## Formation energy, net spin moment per atom and volume per atom of crystals of space group P2/m that contain tin

The table gives calculated values of the formation energy, net spin moment per atom and volume per atom for 9 crystals of space group P2/m that contain tin. The calculations were done in VASP with PBE. The calculations describe the crystals as they would be, but they do not show whether all of them can be made. Some exist only on paper.

| crystal | formation energy (eV/atom) | net moment per atom (μB) | volume per atom (Å³) |
|---|---|---|---|
| La3Mn2Sn7 | -0.45 | 0.00 | 26.34 |
| Zr2MoSnTe8 | -0.44 | 0.09 | 31.26 |
| CoAgAu2Sn4 | -0.09 | 0.08 | 21.77 |
| FeCoSn2 | -0.03 | 0.39 | 17.51 |
| ZnCo2Ni2Sn11 | 0.07 | 0.00 | 22.29 |
| Co3Ag3Au2Sn4 | 0.10 | 0.20 | 17.71 |
| ZnFe6Sn | 0.20 | 1.85 | 13.40 |
| Mn11In4Sn | 0.27 | 0.17 | 15.84 |
| Cr7Cd2Sn6 | 0.28 | 0.18 | 20.09 |

On the whole, the net spin moment per atom tends to be smaller where the volume per atom is larger. Zr2MoSnTe8 departs from this tendency: its volume per atom is larger than that of ZnCo2Ni2Sn11 (31.26 Å³ against 22.29 Å³), yet its net spin moment per atom is larger (0.09 μB against 0.00 μB).